r2SCAN+rVV10 calculations in the unnamed code gave the density and effective electron mass listed here for 14 crystals of space group Cmmm.

<table>
<tr><th>crystal</th><th>density (g/cm³)</th><th>electron mass (mₑ)</th></tr>
<tr><td>RbKAl2Cl8</td><td>2.48</td><td>0.528</td></tr>
<tr><td>SiGeSn2O8</td><td>6.33</td><td>0.262</td></tr>
<tr><td>SiSn2PbO8</td><td>7.40</td><td>0.204</td></tr>
<tr><td>RbKAl2H8</td><td>2.18</td><td>0.413</td></tr>
<tr><td>Ba4MgZr5O15</td><td>5.82</td><td>0.878</td></tr>
<tr><td>Ba4Zr5SnO15</td><td>6.19</td><td>0.880</td></tr>
<tr><td>SiCO4</td><td>3.87</td><td>0.443</td></tr>
<tr><td>TaSbO5</td><td>4.96</td><td>0.389</td></tr>
<tr><td>La4TeSO4</td><td>6.18</td><td>0.743</td></tr>
<tr><td>Ba4SrZr5O15</td><td>6.05</td><td>0.512</td></tr>
<tr><td>Ba4Zr5PbO15</td><td>6.58</td><td>0.552</td></tr>
<tr><td>LiBiBr2Cl2</td><td>4.37</td><td>0.579</td></tr>
<tr><td>RbKAl2Br8</td><td>3.56</td><td>0.376</td></tr>
<tr><td>RbKAl2F8</td><td>3.50</td><td>0.515</td></tr>
</table>

Of the crystals listed, Ba4Zr5SnO15 had the largest effective electron mass, 0.880 mₑ, and SiSn2PbO8 the smallest effective electron mass, 0.204 mₑ. Across these crystals, the density showed no clear dependence on the effective electron mass. Crystals that contain silicon, 3 in all, averaged 0.303 mₑ in effective electron mass, against 0.579 mₑ for the remaining ones.